Crystals of space group P-4m2 that contain selenium compared by Young's modulus, lattice parameter a and elastic constant C33

Each row is one of 9 crystals of space group P-4m2 that contain selenium, with its calculated Young's modulus, lattice parameter a and elastic constant C33. The method was PET-OMAD-S, and the program was UPET.

| crystal | Young's modulus (GPa) | a (Å) | C33 (GPa) |
|---|---|---|---|
| Zn2SeS | 80.15 | 3.8859 | 93.4 |
| Zn6Te4SeS | 67.43 | 4.1630 | 76.6 |
| Zn4Te3Se | 61.57 | 4.2228 | 70.5 |
| In3CuSb2Se2 | 48.26 | 4.4263 | 53.6 |
| Cd2SeS | 41.22 | 4.2093 | 66.3 |
| Hg4Se3S | 37.59 | 4.2895 | 60.5 |
| Hg2SeS | 37.31 | 4.2415 | 63.4 |
| Cd4Te3Se | 37.06 | 4.5241 | 52.2 |
| Hg2TeSe | 34.23 | 4.4784 | 54.1 |

At the top for elastic constant C33 stands Zn2SeS, with 93.4 GPa. At the bottom stands Cd4Te3Se, with 52.2 GPa. Sort the rows by elastic constant C33, and the lattice parameter a mostly falls.

Zn4Te3Se and Cd2SeS go against this. Zn4Te3Se has the higher elastic constant C33 (70.5 GPa against 66.3 GPa) but the larger lattice parameter a (4.2228 Å against 4.2093 Å). Replacing one element by the next in its group gives Zn2SeS 93.4 GPa, Cd2SeS 66.3 GPa, Hg2SeS 63.4 GPa. The elastic constant C33 decreases each time. The crystals that contain zinc, 3 of them, have a mean elastic constant C33 of 80.2 GPa. For those that do not, it is 58.4 GPa.